Crystals that contain antimony and their volume per atom and bulk modulus

Listed below are 15 crystals that contain antimony together with their volume per atom and bulk modulus. These values were obtained from calculations with r2SCAN performed in VASP.

| crystal | volume per atom (Å³) | bulk modulus (GPa) |
|---|---|---|
| RuSbO3 (R3c) | 11.977 | 81.75 |
| B2SbAs (P-4m2) | 15.881 | 119.46 |
| B2SbAs (R3m) | 15.952 | 118.60 |
| CuPtSb (half-Heusler) | 18.851 | 133.82 |
| Al3SbAs2 (Cmcm) | 19.861 | 80.52 |
| Al2SbAs (P-6m2) | 20.717 | 76.59 |
| GaB3Sb4 (Amm2) | 20.720 | 84.41 |
| Al2SbAs (P-4m2) | 26.075 | 64.52 |
| ThSbSe (P4/nmm) | 26.953 | 84.02 |
| GaHgSbS (R3m) | 27.583 | 52.50 |
| YSb (NiAs type) | 30.825 | 62.73 |
| GaInSb2 (R3m) | 32.072 | 47.18 |
| In4Sb3As (P-43m) | 33.514 | 46.15 |
| In3AgSb2Te2 (P-4m2) | 34.657 | 43.90 |
| YSb (zinc blende) | 41.782 | 40.29 |

- The highest bulk modulus in the table was found for CuPtSb (133.82 GPa), the lowest for YSb (zinc blende) (40.29 GPa).
- On the whole, the volume per atom decreased as the bulk modulus increased, so that crystals with a higher bulk modulus mostly had a smaller volume per atom.
- This did not hold for CuPtSb and RuSbO3. The bulk modulus of CuPtSb, 133.82 GPa, exceeded that of RuSbO3, 81.75 GPa, but the volume per atom of CuPtSb was larger, at 18.851 Å³ against 11.977 Å³.
- ThSbSe and Al2SbAs (P-6m2) also departed from the tendency: the bulk modulus of ThSbSe was higher (84.02 GPa compared with 76.59 GPa), but its volume per atom (26.953 Å³) was larger than the volume per atom of Al2SbAs (P-6m2) (20.717 Å³).
- A mean bulk modulus of 107.49 GPa was found for the 3 crystals that contain boron, and one of 67.83 GPa for the rest.